# Calculated elastic constant C12 and Debye temperature for crystals of four elements

PBE calculations in VASP 6.6.1 supplied the elastic constant C12 and Debye temperature of the 15 crystals of four elements in the following table. The mean atomic mass is not a calculated result. It follows directly from the chemical formula.

| crystal | C12 (GPa) | mean atomic mass (u) | elastic Debye temperature (K) |
|---|---|---|---|
| SrTiAl2O6 (P4/mmm) | 138.5 | 28.5 | 765 |
| Ca2TaAlO6 (P4/mmm) | 88.7 | 38.4 | 635 |
| BaNbAsO6 (P312) | 105.0 | 44.6 | 375 |
| LaYGa2O6 (P-3m1) | 103.3 | 46.3 | 442 |
| MgZnCdS3 (P3m1) | 42.4 | 49.7 | 286 |
| KAg2PS4 (I-42m) | 43.5 | 51.8 | 220 |
| Sr2TiPbO6 (P4mm) | 70.7 | 52.6 | 359 |
| MgCdSeS (P3m1) | 40.5 | 61.9 | 232 |
| BaSn2PbO6 (P4/mmm) | 85.4 | 67.8 | 442 |
| K2Ca2BiAs (P4mm) | 3.7 | 73.7 | 170 |
| BaZnAsF (P4/nmm) | 23.2 | 74.2 | 244 |
| Be2Hg2SeS3 (P3m1) | 40.4 | 74.3 | 247 |
| ScGaAu2S4 (P-3m1) | 32.8 | 79.6 | 221 |
| TaMnAlRh (F-43m) | 141.8 | 91.4 | 448 |
| Cd3Hg2Se2S3 (R3m) | 38.1 | 99.3 | 179 |

No crystal in the table exceeds TaMnAlRh in elastic constant C12 (141.8 GPa), and none falls below K2Ca2BiAs (3.7 GPa). On the whole, the elastic constant C12 is higher where the Debye temperature is higher.

A departure from this is found for BaZnAsF and KAg2PS4. Although the Debye temperature of BaZnAsF is higher (244 K versus 220 K), its elastic constant C12 is lower (23.2 GPa versus 43.5 GPa). A further exception is Ca2TaAlO6: its Debye temperature of 635 K is higher than the 375 K of BaNbAsO6, yet its elastic constant C12 of 88.7 GPa is lower than the 105.0 GPa of BaNbAsO6. The 3 crystals that contain aluminium have a mean elastic constant C12 of 123.0 GPa, the remainder one of 52.4 GPa.